Calculated minimum direct gap, ionisation energy and electron affinity of films with (010) faces

Calculations with r2SCAN+rVV10 in VASP were carried out for 14 films with (010) faces, and the resulting minimum direct gap, ionisation energy and electron affinity are tabulated below. All structures used here had been relaxed beforehand, with r2SCAN.

| crystal | crystal structure | film | minimum direct gap (eV) | ionisation energy (eV) | electron affinity (eV) |
|---|---|---|---|---|---|
| GaIn2Sb3(010) | Imm2 | 20.3 Å | 0.438 | 4.63 | 4.197 |
| Si5Sn(010) | Imm2 | 17.8 Å, H-capped | 0.686 | 4.38 | 3.696 |
| ZrGeO4(010) | Cmmm | 10.0 Å | 1.237 | 7.20 | 6.025 |
| Cd2HgTe2S(010) | Imm2 | 4.5 Å | 1.357 | 5.53 | 4.171 |
| BaAg2SnS4(010) | I222 | 10.7 Å | 1.559 | 5.62 | 4.059 |
| TiGeO4(010) | Cmmm | 12.9 Å | 1.702 | 8.13 | 6.432 |
| YScInN3(010) | Imm2 | 4.7 Å | 1.901 | 3.95 | 2.233 |
| Ta2O5(010) | Pmmn | 19.5 Å | 2.384 | 5.87 | 4.426 |
| ZrO2(010) | P2_1/c | 7.8 Å | 2.487 | 3.84 | 1.350 |
| AlGaS3(010) | Cc | 12.8 Å | 2.538 | 6.71 | 4.173 |
| SnSiO4(010) | P2_12_12 | 9.8 Å | 2.544 | 7.40 | 4.928 |
| Bi2O3(010) | P2_1/c | 8.1 Å | 3.075 | 5.29 | 2.372 |
| Sc2HfGeO7(010) | Cm | 13.2 Å | 4.419 | 6.93 | 2.515 |
| KCSN(010) | Pbcm | 16.4 Å | 4.656 | 6.19 | 1.611 |

On the whole, a higher ionisation energy is accompanied by a larger electron affinity, though some exceptions occur. The trend does not hold for Sc2HfGeO7(010) and GaIn2Sb3(010): although Sc2HfGeO7(010) has the higher ionisation energy of the two (6.93 eV against 4.63 eV), its electron affinity of 2.515 eV is smaller than the 4.197 eV of GaIn2Sb3(010).